Results for point defects in crystals that contain antimony: maximum shift of a host atom and outward shift of the neighbours

For 15 point defects in crystals that contain antimony, the maximum shift of a host atom and outward shift of the neighbours were calculated with PET-OMat-S+D3(BJ) in UPET 0.3.1. The values are collected in the following table.

| crystal | crystal structure | defect | max. shift of a host atom (Å) | mean outward shift of neighbours (Å) |
|---|---|---|---|---|
| AlIn2SbP2 | P3m1 | Sb-on-P antisite (site 4 of 4), cell of 36 atoms | 0.217 | 0.20 |
| Sb4SeS5 | Cm | Se-on-Sb antisite (site 2 of 4), cell of 30 atoms | 0.434 | 0.10 |
| AlIn3Sb2P2 | R3m | In-on-P antisite (next to 3 Al and 1 In), cell of 32 atoms | 0.255 | 0.09 |
| NbSbO5 | Cc | Nb vacancy, cell of 27 atoms | 0.364 | 0.09 |
| BiSb3Te3Se3 | Cm | Se-on-Sb antisite (next to 3 Se and 3 Te), cell of 30 atoms | 0.266 | 0.01 |
| Ga4Sb2AsP | Pm | P-on-Ga antisite (site 1 of 4), cell of 32 atoms | 0.137 | 0.01 |
| Bi5SbTe8Se | Cm | Te-on-Bi antisite (site 4 of 5), cell of 30 atoms | 0.123 | -0.03 |
| BiSbTe2Se | P1 | Se vacancy (next to 2 Bi and 1 Sb), cell of 29 atoms | 0.236 | -0.08 |
| Sb3AsTe3Se3 | Cm | As-on-Sb antisite (site 3 of 3), cell of 30 atoms | 0.158 | -0.11 |
| Bi2Sb4Te7Se2 | Cm | Te vacancy (site 2 of 7), cell of 29 atoms | 0.405 | -0.12 |
| Sb4Te5Se | Cm | Te vacancy (site 4 of 5), cell of 29 atoms | 0.337 | -0.13 |
| BiSb3Te5S | Cm | Te vacancy (site 3 of 5), cell of 29 atoms | 0.170 | -0.15 |
| AlGa3In3Sb7 | R3m | Ga-on-Sb antisite (site 6 of 7), cell of 42 atoms | 0.202 | -0.16 |
| AlGaIn4Sb6 | Pm | In vacancy (site 4 of 4), cell of 23 atoms | 0.524 | -0.35 |
| Sb4AsTe4Br | – | Sb vacancy (site 4 of 4), sheet, cell of 19 atoms | 2.128 | -0.39 |

The maximum shift of a host atom ranges from 0.123 Å for the Te-on-Bi antisite in Bi5SbTe8Se to 2.128 Å for the Sb vacancy in Sb4AsTe4Br. Here the outward shift of the neighbours varies without clear regard to the maximum shift of a host atom. A mean maximum shift of a host atom of 0.808 Å is found for the 3 crystals that contain arsenic, compared with 0.294 Å for the rest.